The defect formation energy and maximum shift of a host atom of oxygen vacancies

Using MACE-MPA-0 in MACE, we obtain the defect formation energy and maximum shift of a host atom of 17 oxygen vacancies. The table below lists the results.

| crystal | crystal structure | defect | defect formation energy (eV) | max. shift of a host atom (Å) |
|---|---|---|---|---|
| Ta2O5 | C2/c | O vacancy (site 3 of 3), cell of 27 atoms | 1.39 | 0.264 |
| Ti3NbO8 | P2/m | O vacancy (site 2 of 4), cell of 23 atoms | 5.06 | 0.348 |
| CdO | zinc blende | O vacancy, cell of 31 atoms | 2.63 | 0.202 |
| CaPt3O4 | Pm-3n | O vacancy, cell of 31 atoms | 2.56 | 0.333 |
| BaZr2PbO6 | Amm2 | O vacancy (3-fold site), cell of 29 atoms | 5.11 | 0.296 |
| GeSnO4 | Cmmm | O vacancy (next to 1 Ge and 2 Sn), cell of 23 atoms | 4.08 | 0.167 |
| ZrTi2Pb3O9 | Cmm2 | O vacancy (next to 1 Ti), cell of 29 atoms | 5.29 | 0.228 |
| La2MgGeO6 | Pmm2 | O vacancy (site 1 of 5), cell of 29 atoms | 4.07 | 0.495 |
| Sr2NbRuO6 | I4/m | O vacancy (4-fold site), cell of 29 atoms | 4.46 | 0.231 |
| HfSnO4 | P2_1/m | O vacancy (next to 1 Hf and 3 Sn), cell of 23 atoms | 3.94 | 0.443 |
| ZnSiO3 | C2/m | O vacancy (2-fold site), cell of 29 atoms | 6.43 | 0.105 |
| KNbO3 | Amm2 | O vacancy (site 2 of 2), −1% biaxial strain in the (100) plane, cell of 29 atoms | 4.36 | 0.128 |
| ScBiSO2 | P-6m2 | O vacancy (4-fold site), cell of 29 atoms | 3.73 | 0.136 |
| In5CuO8 | F-43m | O vacancy (next to 4 In), cell of 27 atoms | 3.90 | 0.424 |
| Li3BiO4 | P2/c | O vacancy (5-fold site), cell of 31 atoms | 1.96 | 0.349 |
| Rh3IrO8 | C2/m | O vacancy (site 3 of 3), cell of 23 atoms | 2.79 | 0.062 |
| TiIrO4 | Cmmm | O vacancy (next to 1 Ir and 2 Ti), cell of 23 atoms | 3.21 | 0.643 |

The defect formation energy ranges from 1.39 eV for the O vacancy in Ta2O5 to 6.43 eV for the O vacancy in ZnSiO3. We find no clear connection between the maximum shift of a host atom and the defect formation energy of these crystals. A close match in maximum shift of a host atom, 0.348 Å for the O vacancy in Ti3NbO8 and 0.349 Å for the O vacancy in Li3BiO4, comes here with a clear gap in defect formation energy, 5.06 eV against 1.96 eV.

Only neutral defects appear, and the reference for exchanged atoms is the pure elements.